### Computed values of formation energy and Young's modulus for crystals of space group R3m

The following table gives calculated values for the formation energy and Young's modulus of 7 crystals of space group R3m. All values come from PBEsol calculations performed in CP2K.

```
crystal     formation energy (eV/atom)  Young's modulus (GPa)
TiSiC2                           -0.10                  181.7
Ge4SnTe2S3                       -0.27                   59.8
HgCdTe2                          -0.24                   36.0
KNbO3                            -2.59                  101.5
GeSnTeS                          -0.30                   67.3
Al2BiP                           -0.11                   73.3
AlBAsN                           -0.60                  246.2
```

At the upper end of the range of Young's moduli stands AlBAsN with 246.2 GPa, and at the lower end HgCdTe2 with 36.0 GPa. The values of the Young's modulus and the formation energy vary independently of each other in this table, as far as can be seen.